**Calculated maximum shift of a host atom and outward shift of the neighbours of point defects in crystals that contain aluminium**

This page collects calculated maximum shift of a host atom and outward shift of the neighbours for 14 point defects in crystals that contain aluminium. The calculations were carried out in VASP at the PBE level.

```json
[
  {"crystal": "AlGa2In3N6", "crystal structure": "Cm", "defect": "N vacancy (next to 1 Al, 2 Ga and 1 In), cell of 35 atoms", "max. shift of a host atom (Å)": 0.826, "mean outward shift of neighbours (Å)": 0.179},
  {"crystal": "Al2AsP", "crystal structure": "P-4m2", "defect": "Al-on-P antisite, cell of 32 atoms", "max. shift of a host atom (Å)": 0.232, "mean outward shift of neighbours (Å)": 0.143},
  {"crystal": "AlNi2SbO6", "crystal structure": "R3", "defect": "Ni vacancy (site 1 of 2), cell of 39 atoms", "max. shift of a host atom (Å)": 0.137, "mean outward shift of neighbours (Å)": 0.107},
  {"crystal": "Al3GaAs3P", "crystal structure": "R3m", "defect": "Al-on-P antisite, cell of 32 atoms", "max. shift of a host atom (Å)": 0.188, "mean outward shift of neighbours (Å)": 0.103},
  {"crystal": "Al4As3P", "crystal structure": "Pmm2", "defect": "P-on-Al antisite (next to 4 As), cell of 32 atoms", "max. shift of a host atom (Å)": 0.067, "mean outward shift of neighbours (Å)": 0.060},
  {"crystal": "Al4AsP3", "crystal structure": "R3m", "defect": "Al vacancy (site 1 of 4), cell of 31 atoms", "max. shift of a host atom (Å)": 0.334, "mean outward shift of neighbours (Å)": 0.010},
  {"crystal": "Al5AuW2", "crystal structure": "P4/mmm", "defect": "Al-on-W antisite (next to 8 Al and 4 Au), cell of 32 atoms", "max. shift of a host atom (Å)": 0.148, "mean outward shift of neighbours (Å)": 0.006},
  {"crystal": "AlAg", "crystal structure": "P4/mmm", "defect": "Ag-on-Al antisite (next to 12 Al), cell of 24 atoms", "max. shift of a host atom (Å)": 0.025, "mean outward shift of neighbours (Å)": 0.003},
  {"crystal": "AlInCu2Se4", "crystal structure": "P-3m1", "defect": "In vacancy, cell of 31 atoms", "max. shift of a host atom (Å)": 0.627, "mean outward shift of neighbours (Å)": -0.002},
  {"crystal": "Ti2AlGa", "crystal structure": "Cmmm", "defect": "Al vacancy, cell of 31 atoms", "max. shift of a host atom (Å)": 0.052, "mean outward shift of neighbours (Å)": -0.009},
  {"crystal": "AlGa3In2N6", "crystal structure": "P3m1", "defect": "N vacancy (site 2 of 6), cell of 35 atoms", "max. shift of a host atom (Å)": 0.301, "mean outward shift of neighbours (Å)": -0.014},
  {"crystal": "Al7Cu", "crystal structure": "R-3m", "defect": "Cu vacancy, cell of 31 atoms", "max. shift of a host atom (Å)": 0.066, "mean outward shift of neighbours (Å)": -0.033},
  {"crystal": "Al4InP5", "crystal structure": "R3m", "defect": "Al vacancy (site 1 of 4), cell of 29 atoms", "max. shift of a host atom (Å)": 0.418, "mean outward shift of neighbours (Å)": -0.074},
  {"crystal": "AlB4Sb5", "crystal structure": "Imm2", "defect": "B vacancy (site 2 of 2), cell of 29 atoms", "max. shift of a host atom (Å)": 0.236, "mean outward shift of neighbours (Å)": -0.099}
]
```

When the maximum shift of a host atom and the outward shift of the neighbours are compared across the table, no consistent relation is found. The 4 crystals that contain arsenic have a mean outward shift of the neighbours of 0.079 Å, the others one of 0.006 Å. For the N vacancy in AlGa2In3N6, an outward shift of the neighbours of 0.179 Å is calculated, which is the largest in the table. The smallest outward shift of the neighbours is that of the B vacancy in AlB4Sb5, −0.099 Å.